Here we compare 10 crystals that contain iron by their volume per atom and maximum atomic spin moment. All values come from calculations with PBE in GPAW.

\begin{tabular}{lrrr}
\hline
crystal & structure & volume per atom (Å³) & max. spin moment of an atom (μB) \\
\hline
FeAsO3 & R3m & 13.40 & 3.8 \\
AlFeF5 & Immm & 12.36 & 3.6 \\
MgFeO2 & R-3m & 9.79 & 3.5 \\
Li2FeTe2 & P-4m2 & 25.80 & 3.2 \\
FeCo & C2/m & 11.51 & 2.6 \\
FeNi & R-3m & 11.38 & 2.5 \\
AlFe3 & Fm-3m & 11.93 & 2.4 \\
YFeCu & Imma & 16.52 & 1.8 \\
HfTaFe4 & P6\_3mc & 13.71 & 1.7 \\
LiFe6SiGe3 & R3m & 12.65 & 1.7 \\
\hline
\end{tabular}

We find no clear pattern between the volume per atom and the maximum atomic spin moment in these crystals.

Compared with measurements, PBE usually gives slightly larger volumes and therefore slightly lower densities.